# Density of states near the Fermi level, Fermi velocity, shear modulus and longitudinal speed of sound across a set of crystals that contain aluminium

The values in this table were calculated, not taken from elsewhere: density of states near the Fermi level, Fermi velocity, shear modulus and longitudinal speed of sound for 13 crystals that contain aluminium, from PBE runs in SIESTA 5.4.2.

<table>
<tr><th>crystal</th><th>structure</th><th>DOS within 0.2 eV of the Fermi level (states/eV per atom)</th><th>mean Fermi velocity (×10⁵ m/s)</th><th>shear modulus (GPa)</th><th>longitudinal speed of sound (km/s)</th></tr>
<tr><td>AlRu2Mo</td><td>Heusler</td><td>1.0</td><td>2.339</td><td>84.7</td><td>6.2</td></tr>
<tr><td>NbAlCoRu</td><td>P4mm</td><td>0.7</td><td>2.794</td><td>76.2</td><td>6.1</td></tr>
<tr><td>AlPt3</td><td>Cu3Au type</td><td>0.7</td><td>3.768</td><td>88.0</td><td>4.5</td></tr>
<tr><td>AlIn</td><td>R-3m</td><td>0.5</td><td>13.304</td><td>5.0</td><td>3.1</td></tr>
<tr><td>ZnAlPd</td><td>half-Heusler</td><td>0.4</td><td>10.289</td><td>2.8</td><td>4.0</td></tr>
<tr><td>Mg3Al</td><td>Cu3Au type</td><td>0.4</td><td>10.270</td><td>24.6</td><td>6.3</td></tr>
<tr><td>Al3Cu</td><td>Cu3Au type</td><td>0.4</td><td>12.939</td><td>37.8</td><td>6.0</td></tr>
<tr><td>Al3Cu</td><td>P-3m1</td><td>0.3</td><td>10.059</td><td>35.7</td><td>6.0</td></tr>
<tr><td>Al3Ag</td><td>Cu3Au type</td><td>0.3</td><td>13.004</td><td>20.7</td><td>4.8</td></tr>
<tr><td>ZnAlAu</td><td>half-Heusler</td><td>0.3</td><td>12.028</td><td>11.9</td><td>3.6</td></tr>
<tr><td>Al2RhOs</td><td>Heusler</td><td>0.3</td><td>7.974</td><td>128.2</td><td>6.1</td></tr>
<tr><td>Al3Cu</td><td>P4/mmm</td><td>0.3</td><td>11.111</td><td>48.7</td><td>6.3</td></tr>
<tr><td>Al2Cu</td><td>antifluorite</td><td>0.3</td><td>11.400</td><td>55.6</td><td>6.6</td></tr>
</table>

Crystals with a higher Fermi velocity mostly had a lower shear modulus. One exception was Al3Cu (Cu3Au type): its Fermi velocity was higher than that of ZnAlPd (12.939 ×10⁵ m/s against 10.289 ×10⁵ m/s), yet its shear modulus was higher (37.8 GPa against 2.8 GPa).